Computed minimum direct gaps for a set of crystals that contain titanium

The table lists the minimum direct gaps of 8 crystals that contain titanium, calculated with PW91 in VASP. The crystal structures were relaxed beforehand with r2SCAN. No calculation lies behind the mean atomic mass. The formula fixes it.

```
crystal	minimum direct gap (eV)	mean atomic mass (u)
HfTi3O8 (P-42m)	2.5	37.51
HfTi3O8 (Immm)	2.1	37.51
Ba3ZrTi2O9 (P4mm)	2.0	49.53
La2MgTiO6 (P4/mmm)	1.9	44.60
MgTi2O5 (Cmcm)	2.8	25.00
TiGeO4 (Cmmm)	1.2	30.75
Hf2TiO6 (P-3m1)	1.9	55.65
Lu2MgTiO6 (P4/mmm)	2.5	51.81
```

The largest minimum direct gap in the table belongs to MgTi2O5 (2.8 eV), the smallest to TiGeO4 (1.2 eV). Knowing the minimum direct gap of a crystal in this table says little about its mean atomic mass. For the 3 crystals that contain magnesium, the mean minimum direct gap is 2.4 eV, against 1.9 eV for the others.